The table lists the minimum direct gap and mean nearest-neighbour distance of 13 crystals of space group I-42d, calculated with HSE06 in VASP.

```json
[
  {"crystal": "SiS2", "minimum direct gap (eV)": 4.4, "mean nearest-neighbour distance (Å)": 2.13},
  {"crystal": "InCuTe2", "minimum direct gap (eV)": 1.0, "mean nearest-neighbour distance (Å)": 2.66},
  {"crystal": "AgGaS2", "minimum direct gap (eV)": 2.3, "mean nearest-neighbour distance (Å)": 2.36},
  {"crystal": "AlInP2", "minimum direct gap (eV)": 2.4, "mean nearest-neighbour distance (Å)": 2.42},
  {"crystal": "GeO2", "minimum direct gap (eV)": 6.0, "mean nearest-neighbour distance (Å)": 1.74},
  {"crystal": "NaInSe2", "minimum direct gap (eV)": 2.4, "mean nearest-neighbour distance (Å)": 2.67},
  {"crystal": "SrSiAs2", "minimum direct gap (eV)": 1.7, "mean nearest-neighbour distance (Å)": 2.54},
  {"crystal": "ZnSiAs2", "minimum direct gap (eV)": 1.8, "mean nearest-neighbour distance (Å)": 2.39},
  {"crystal": "SnO2", "minimum direct gap (eV)": 4.1, "mean nearest-neighbour distance (Å)": 1.93},
  {"crystal": "MgSiAs2", "minimum direct gap (eV)": 1.8, "mean nearest-neighbour distance (Å)": 2.42},
  {"crystal": "AlAgS2", "minimum direct gap (eV)": 3.2, "mean nearest-neighbour distance (Å)": 2.34},
  {"crystal": "AlAuTe2", "minimum direct gap (eV)": 1.1, "mean nearest-neighbour distance (Å)": 2.67},
  {"crystal": "GaAuTe2", "minimum direct gap (eV)": 0.3, "mean nearest-neighbour distance (Å)": 2.67}
]
```

The mean nearest-neighbour distance is usually smaller where the minimum direct gap is larger. Compared with SrSiAs2, NaInSe2 has a larger minimum direct gap (2.4 eV versus 1.7 eV) and yet a larger mean nearest-neighbour distance (2.67 Å versus 2.54 Å).